# Calculated density of states near the Fermi level, formation energy and mean nearest-neighbour distance of crystals that contain aluminium

We have now completed PBEsol calculations in VASP for 15 crystals that contain aluminium, and the table below gives the resulting density of states near the Fermi level, formation energy and mean nearest-neighbour distance for each of them.

| crystal | DOS within 0.2 eV of the Fermi level (states/eV per atom) | formation energy (eV/atom) | mean nearest-neighbour distance (Å) |
|---|---|---|---|
| Zr2Al3Ga3 (I-4m2) | 0.253 | −0.53 | 2.805 |
| Al5CuRu2 (Pmm2) | 0.285 | −0.42 | 2.570 |
| NbAlSiC (P-3m1) | 0.422 | −0.06 | 2.277 |
| Al4PN3 (P3m1) | 0.062 | −1.04 | 1.948 |
| Al4Ni3Pt (Pm) | 0.342 | −0.69 | 2.428 |
| AlRhRu (Pmmm) | 1.261 | 0.23 | 2.502 |
| TiAlCu2 (Heusler) | 0.420 | −0.32 | 2.581 |
| Ti3Al2Cu2 (I4mm) | 0.705 | −0.26 | 2.620 |
| Al7Ag (Pmmm) | 0.408 | −0.01 | 2.832 |
| TiAl6Mo (C2/m) | 0.249 | −0.37 | 2.675 |
| Al5PtW2 (P4/mmm) | 0.532 | −0.15 | 2.713 |
| MnAlCo2 (Heusler) | 0.519 | −0.36 | 2.435 |
| ZnAlGa (P4mm) | 0.340 | 0.08 | 2.672 |
| Nb2Al (P6_3/mmc) | 0.742 | −0.18 | 2.687 |
| AlCuSe2 (Pmn2_1) | 0.022 | −0.53 | 2.357 |

Looking across the table, the density of states near the Fermi level and the formation energy mostly move together, so that a higher density of states near the Fermi level usually comes with a higher formation energy. Against this trend, Ti3Al2Cu2 combines a higher density of states near the Fermi level than ZnAlGa (0.705 states/eV per atom versus 0.340 states/eV per atom) with a formation energy that is lower (−0.26 eV/atom versus 0.08 eV/atom). Although the density of states near the Fermi level of Al4Ni3Pt (0.342 states/eV per atom) is very close to that of ZnAlGa (0.340 states/eV per atom), the two differ clearly in formation energy, with −0.69 eV/atom against 0.08 eV/atom. The highest density of states near the Fermi level in the table belongs to AlRhRu (1.261 states/eV per atom), and the lowest to AlCuSe2 (0.022 states/eV per atom).